Crystals that contain sulfur: calculated effective hole mass and elastic constant C44

The values in this table were calculated, not taken from elsewhere: effective hole mass and elastic constant C44 for 9 crystals that contain sulfur, from r2SCAN+D3(BJ) runs in VASP.

| crystal | hole mass (mₑ) | C44 (GPa) |
|---|---|---|
| SrS (rock salt) | 0.6 | 27.5 |
| WS2 (R3m) | 0.6 | 16.7 |
| GaInS2 (R3m) | 0.4 | 13.2 |
| SiS2 (CdI2 type) | 0.5 | 10.4 |
| ZrS2 (CdI2 type) | 0.8 | 10.2 |
| Zr2SeS3 (P-3m1) | 0.7 | 10.0 |
| In4TeSeS2 (P3m1) | 0.4 | 10.0 |
| Al4TeSeS2 (P3m1) | 0.3 | 8.4 |
| SI2 (rutile) | 1.1 | 0.1 |

Plotting the effective hole mass against the elastic constant C44 for these crystals gave no clear pattern. Of all the crystals in the table, SrS came out with the highest elastic constant C44, 27.5 GPa, while SI2 came out with the lowest elastic constant C44, 0.1 GPa. ZrS2 and In4TeSeS2 had nearly the same elastic constant C44 (10.2 GPa and 10.0 GPa) but clearly different effective hole mass: 0.8 mₑ against 0.4 mₑ.